Ionisation energy and band gap of films with (11-20) faces

The table lists the ionisation energy and band gap of 9 films with (11-20) faces. All values were calculated with HSE06@PBE in GPAW 26.7.0. The atomic positions and cells were relaxed with r2SCAN before this step.

| crystal | crystal structure | film | ionisation energy (eV) | band gap (eV) |
|---|---|---|---|---|
| Al2O3(11-20) | R3m | 6.0 Å | 8.0 | 5.849 |
| BaMgC2O6(11-20) | R-3m | 10.1 Å | 7.9 | 5.931 |
| ZnBeCdSe3(11-20) | P3m1 | 5.9 Å | 6.4 | 2.907 |
| MgCdTe2(11-20) | P3m1 | 6.9 Å | 6.1 | 2.863 |
| GaAlAs2(11-20) | R3m | 8.0 Å | 5.5 | 1.742 |
| Ga2AsP(11-20) | R3m | 7.8 Å | 5.5 | 1.779 |
| CsLuS2(11-20) | R-3m | 8.1 Å | 4.9 | 3.437 |
| SnPbTeSe(11-20) | R3m | 8.8 Å | 4.8 | 1.297 |
| Cs2O(11-20) | R-3m | 10.3 Å | 3.3 | 2.057 |

- Of all entries, Al2O3(11-20) has the highest ionisation energy: 8.0 eV. At the other end is Cs2O(11-20), with 3.3 eV.
- In most cases a larger band gap goes with a higher ionisation energy. This is a tendency, not a law.
- Not every pair fits. For CsLuS2(11-20) the band gap is 3.437 eV and the ionisation energy is 4.9 eV. For MgCdTe2(11-20) they are 2.863 eV and 6.1 eV. The ionisation energy of CsLuS2(11-20) is lower, although its band gap is larger.
- The tendency also fails for Cs2O(11-20) compared with GaAlAs2(11-20). Cs2O(11-20) has the larger band gap (2.057 eV against 1.742 eV). Its ionisation energy is nevertheless lower (3.3 eV against 5.5 eV).